Calculation of density of states near the Fermi level and maximum atomic spin moment for crystals that contain platinum

For 11 crystals that contain platinum, the density of states near the Fermi level and maximum atomic spin moment were calculated with VASP at the TPSS level. The results are given in the table.

```
crystal      structure  DOS within 0.2 eV of the Fermi level (states/eV per atom)  max. spin moment of an atom (μB)
MnPt3       Cu3Au type                                                      0.760                             3.811
MnGaPt2        Heusler                                                      0.501                             3.784
MnNiPdPt          Pmmm                                                      0.783                             3.677
MnFeCoPt          P4mm                                                      0.629                             3.517
Mn2CoPt         P4/mmm                                                      0.471                             3.427
MnCoNiPt          Pmmm                                                      1.218                             3.184
MnCoPdPt          P4mm                                                      1.154                             3.182
FeCoNi4Pt2        Pmmm                                                      1.017                             3.007
CoNi4PdPt2        Pmmm                                                      1.281                             1.904
NiPt2         fluorite                                                      1.037                             0.939
Ni3Pt       Cu3Au type                                                      1.464                             0.739
```

A larger maximum atomic spin moment is, in most cases, accompanied by a lower density of states near the Fermi level. Not every pair fits. For MnPt3 the maximum atomic spin moment is 3.811 μB and the density of states near the Fermi level is 0.760 states/eV per atom. For Mn2CoPt they are 3.427 μB and 0.471 states/eV per atom. The density of states near the Fermi level of MnPt3 is higher, although its maximum atomic spin moment is larger. For the 6 entries that contain nickel, the density of states near the Fermi level averages 1.133 states/eV per atom. The remaining entries average 0.703 states/eV per atom.